Overview of films with (100) faces that contain oxygen with calculated mean nearest-neighbour distance and ionisation energy

The table lists the mean nearest-neighbour distance and ionisation energy of 19 films with (100) faces that contain oxygen, calculated with r2SCAN in the unnamed plane-wave code.

| crystal | crystal structure | film | mean nearest-neighbour distance (Å) | ionisation energy (eV) |
|---|---|---|---|---|
| ThHfSi2O8(100) | I-4m2 | 6.9 Å | 1.726 | 7.319 |
| SnSiO4(100) | P-42_1m | 9.1 Å | 1.747 | 7.716 |
| CaLi2SiO4(100) | I-42m | 5.0 Å | 1.770 | 6.834 |
| ZnAlNO(100) | Pca2_1 | 11.0 Å | 1.828 | 5.659 |
| AlGaTeO6(100) | P-42_1m | 9.1 Å | 1.874 | 8.112 |
| Ga2O3(100) | Pbcn | 3.7 Å | 1.895 | 6.841 |
| ZrTiO4(100) | Pmma | 5.8 Å | 1.918 | 6.700 |
| Li3SbO4(100) | I4/mmm | 6.2 Å | 1.976 | 5.903 |
| Ba2Cu2O3(100) | – | 13 Å, Ba at the surface | 1.980 | 3.485 |
| SrZrTiPbO6(100) | I-4 | 5.7 Å | 1.982 | 5.038 |
| MgZn4O5(100) | C2/m | 13.0 Å | 2.004 | 4.851 |
| HfSnO4(100) | Cmmm | 10.2 Å | 2.016 | 7.548 |
| SrZnO2(100) | Pnma | 8.7 Å | 2.028 | 5.153 |
| KLaTiO4(100) | P4/nmm | 3.8 Å | 2.064 | 5.544 |
| Li2ScInO4(100) | I-4m2 | 6.4 Å | 2.090 | 5.419 |
| Sr2ZnCu2S2O2(100) | I4/mmm | 6.0 Å | 2.240 | 3.759 |
| Bi2SO2(100) | Pnnm | 7.6 Å | 2.271 | 5.091 |
| CuBiTeO(100) | P4/nmm | 10.0 Å | 2.359 | 3.942 |
| ThSeO(100) | P4/nmm | 8.0 Å | 2.530 | 4.842 |

ThSeO(100) has the largest mean nearest-neighbour distance in the table, at 2.530 Å, and ThHfSi2O8(100) the smallest, at 1.726 Å. Ranking the crystals by ionisation energy and by mean nearest-neighbour distance gives broadly opposite orders, with a higher ionisation energy usually meaning a smaller mean nearest-neighbour distance. Counter to this tendency, the mean nearest-neighbour distance of HfSnO4(100) (2.016 Å) is larger than that of ZnAlNO(100) (1.828 Å), even though the ionisation energy of HfSnO4(100) is higher (7.548 eV vs 5.659 eV). For MgZn4O5(100) and ThSeO(100), the mean nearest-neighbour distance differs clearly (2.004 Å and 2.530 Å), although the ionisation energy is nearly the same (4.851 eV and 4.842 eV).